The table lists the outward shift of the neighbours and maximum shift of a host atom of 10 point defects in crystals that contain zinc, which I calculated with Stillinger-Weber in LAMMPS.

```
crystal,crystal structure,defect,mean outward shift of neighbours (Å),max. shift of a host atom (Å)
Zn4CdS5,R3m,"Cd-on-Zn antisite (site 1 of 4), cell of 30 atoms",0.13,0.15
Zn2SeS,P-4m2,"Zn-on-Se antisite, cell of 32 atoms",0.06,0.06
Zn3TeSeS,P3m1,"Zn vacancy (next to 3 Se and 1 Te), +0.75% biaxial strain in the (0001) plane, cell of 23 atoms",0.04,0.07
ZnCd2Hg2S5,Cm,"Cd-on-Hg antisite (site 1 of 2), cell of 50 atoms",-0.01,0.02
ZnCd3Se2S2,P3m1,"Se vacancy (next to 4 Cd), cell of 31 atoms",-0.06,0.08
Zn3SeS2,P3m1,"Se vacancy (site 1 of 2), cell of 35 atoms",-0.07,0.10
ZnHgS2,R3m,"Zn-on-Hg antisite, cell of 28 atoms",-0.15,0.15
CdZnS2,P3m1,"Zn vacancy (site 2 of 2), cell of 31 atoms",-0.21,0.67
ZnCd5Te5S,P3m1,"S-on-Te antisite (site 2 of 5), cell of 36 atoms",-0.22,0.22
ZnSe,wurtzite,"Zn vacancy, cell of 35 atoms",-0.36,0.38
```

In general, where the outward shift of the neighbours is larger, the maximum shift of a host atom tends to be smaller. Compared with the Cd-on-Hg antisite in ZnCd2Hg2S5, the Cd-on-Zn antisite in Zn4CdS5 has a larger outward shift of the neighbours (0.13 Å against -0.01 Å) and still a maximum shift of a host atom that is larger (0.15 Å against 0.02 Å). At the top of the range in maximum shift of a host atom is the Zn vacancy in CdZnS2 with 0.67 Å, at the bottom the Cd-on-Hg antisite in ZnCd2Hg2S5 with 0.02 Å.